This exercise uses calculated data for 11 crystals of space group P1 that contain phosphorus. The table gives density, mean nearest-neighbour distance and band gap, obtained with PBEsol in the unnamed code. One column is not a calculated result. The mean atomic mass follows from the formula of each crystal.

```
crystal        density (g/cm³)  mean atomic mass (u)  mean nearest-neighbour distance (Å)  band gap (eV)
Ga6In6Sb9AsP2            5.505                    97                                 2.56          0.000
PtSn3P2                  7.517                   102                                 2.50          0.000
Al2GaSbAsP               4.094                    59                                 2.43          1.058
Al2GaInSbP3              4.002                    57                                 2.41          0.657
AlGa4InAs3P3             4.598                    62                                 2.40          0.874
Ni4BiAs3P4               7.251                    66                                 2.29          0.000
AlGa3InBP6               3.948                    46                                 2.21          1.082
MnIrB2P2                 8.085                    55                                 2.01          0.000
Mg4AlIn3P4O20            3.522                    29                                 1.69          3.303
Mg4Al3InP4O20            2.970                    23                                 1.66          4.215
B3P2C6N                  3.370                    15                                 1.64          1.462
```

There is a general trend between the band gap and the density. It is not strict, but a larger band gap mostly means a lower density. An example against the trend is Al2GaSbAsP compared with Al2GaInSbP3. With 1.058 eV against 0.657 eV, Al2GaSbAsP has the larger band gap. Its density, however, is higher: 4.094 g/cm³ against 4.002 g/cm³. Some crystals here contain aluminium, namely 6 of them. Their band gap averages 1.865 eV. The rest average 0.292 eV.